# Change in volume per atom and distance to the site's neighbours for point defects in crystals that contain arsenic

The data set covers 7 point defects in crystals that contain arsenic. For each crystal it gives change in volume per atom and distance to the site's neighbours, calculated with MACE-MPA-0 using MACE 0.3.16.

| crystal | crystal structure | defect | change in volume (%) | mean distance to neighbours (Å) |
|---|---|---|---|---|
| In5As3N2 | R3m | Fe-doped, cell of 30 atoms | -2.213 | 2.192 |
| AlGaInAs3 | Pmm2 | Zn-doped, cell of 24 atoms | -1.416 | 2.490 |
| Ga2InAs2P | P3m1 | 25% Si | -1.131 | 2.419 |
| ZnSnAs2 | I-42d | Ga-doped, cell of 32 atoms | -1.129 | 2.511 |
| AlAs | wurtzite | Ge-doped, cell of 36 atoms | -0.614 | 2.489 |
| In3AsP2 | P-3m1 | 16.7% Cd | -0.456 | 2.797 |
| AlIn5As4P2 | Pm | Te-doped, cell of 24 atoms | 1.410 | 2.860 |

The distances to the site's neighbours mostly follow the changes in volume per atom. A crystal with a larger change in volume per atom usually has a larger distance to the site's neighbours. Compare Ga2InAs2P with 25% Si with Zn-doped AlGaInAs3. The change in volume per atom of Ga2InAs2P with 25% Si, -1.131 %, is larger than the -1.416 % of Zn-doped AlGaInAs3. The distance to the site's neighbours of Ga2InAs2P with 25% Si, 2.419 Å, is smaller than the 2.490 Å of Zn-doped AlGaInAs3. This goes against the tendency.